### Computed distance to the site's neighbours, substitution energy and change in volume per atom of sodium-doped crystals

Below are PET-MAD-S 1.6 values of distance to the site's neighbours, substitution energy and change in volume per atom for 9 sodium-doped crystals, obtained with UPET.

| crystal | crystal structure | defect | mean distance to neighbours (Å) | substitution energy (eV) | change in volume (%) |
|---|---|---|---|---|---|
| TaWMoN3 | P3m1 | Na-doped, cell of 24 atoms | 2.29 | 0.50 | −0.27 |
| ZrHf3Mo2N6 | R3 | Na-doped, cell of 48 atoms | 2.34 | 1.45 | −0.42 |
| ZrHfC | Pmn2_1 | Na-doped, cell of 24 atoms | 2.43 | 3.09 | 1.06 |
| Sc4C3 | I-43d | Na-doped, cell of 28 atoms | 2.47 | 3.85 | 0.77 |
| Mo | bcc | Na-doped, cell of 32 atoms | 2.80 | 2.50 | 0.16 |
| CaMgZn4As4 | P2/m | Na-doped, cell of 40 atoms | 2.98 | 1.65 | −0.51 |
| SnPb2TeSe2 | Immm | Na-doped, cell of 30 atoms | 3.13 | −1.75 | −0.50 |
| PbTe | rock salt | Na-doped, cell of 32 atoms | 3.28 | −1.15 | −0.63 |
| CaLi2 | cubic Laves | Na-doped, cell of 24 atoms | 3.68 | 0.19 | −0.65 |

The distance to the site's neighbours ranges from 2.29 Å for Na-doped TaWMoN3 to 3.68 Å for Na-doped CaLi2. Where the distance to the site's neighbours is larger, the change in volume per atom is usually smaller.

Counter to this, the change in volume per atom of Na-doped ZrHfC (1.06 %) is larger than that of Na-doped TaWMoN3 (−0.27 %), although Na-doped ZrHfC has the larger distance to the site's neighbours (2.43 Å against 2.29 Å). Crystals that contain molybdenum (3 in total) average 2.48 Å in distance to the site's neighbours, the others 3.00 Å.

Only neutral defects are considered, with atoms exchanged with the pure elements.